# Crystals that contain tellurium and their calculated band gap and density

Gathered in the table are 7 crystals that contain tellurium, together with their band gap and density as calculated with VASP 6.6.1 using rev-vdW-DF2.

| crystal | structure | band gap (eV) | density (g/cm³) |
|---|---|---|---|
| MoSnTe4 | P3m1 | 0.000 | 7.1 |
| CdBi4Te7 | P-3m1 | 0.282 | 7.6 |
| W4Te7Se | Pm | 0.778 | 9.5 |
| GaBiSb2Te6 | R3m | 0.000 | 6.8 |
| BeTe | P-3m1 | 1.916 | 4.9 |
| NbReTe3S | P3m1 | 0.000 | 8.1 |
| ZnSnTe2 | R3m | 0.272 | 5.5 |

Across the table, the density and the band gap appear largely unrelated.